# The mean nearest-neighbour distance, formation energy and density of crystals that contain platinum

With PET-OMat-S in UPET 0.3.1, the mean nearest-neighbour distance, formation energy and density were calculated for 8 crystals that contain platinum, and the table collects the results.

| crystal | mean nearest-neighbour distance (Å) | formation energy (eV/atom) | density (g/cm³) |
|---|---|---|---|
| AuPt2 (C2/c) | 2.81 | 0.0571 | 19.9 |
| PtSb4 (Ccce) | 2.84 | −0.0769 | 8.8 |
| CuPt (CsCl type) | 2.61 | −0.1007 | 15.6 |
| CoPt2Mo3Si3 (P3m1) | 2.46 | −0.1375 | 9.4 |
| VPt (CsCl type) | 2.70 | −0.2487 | 13.5 |
| Al4CuPt (I422) | 2.60 | −0.4320 | 6.4 |
| NiPt3Si4 (Cmc2_1) | 2.38 | −0.6166 | 10.8 |
| Pt3IrSi3Ge (Pm) | 2.44 | −0.6311 | 12.6 |

No crystal in the table exceeds the formation energy of AuPt2 (0.0571 eV/atom), and none falls below that of Pt3IrSi3Ge (−0.6311 eV/atom). Where the mean nearest-neighbour distance is larger, the formation energy is mostly higher too.

An exception is PtSb4: its mean nearest-neighbour distance is larger than that of AuPt2 (2.84 Å against 2.81 Å), yet its formation energy is lower (−0.0769 eV/atom against 0.0571 eV/atom). CuPt and Al4CuPt have nearly the same mean nearest-neighbour distance, 2.61 Å and 2.60 Å, but clearly different values of formation energy, −0.1007 eV/atom and −0.4320 eV/atom. Averaged over the 3 crystals that contain silicon, the formation energy is −0.4617 eV/atom, against −0.1602 eV/atom for the rest.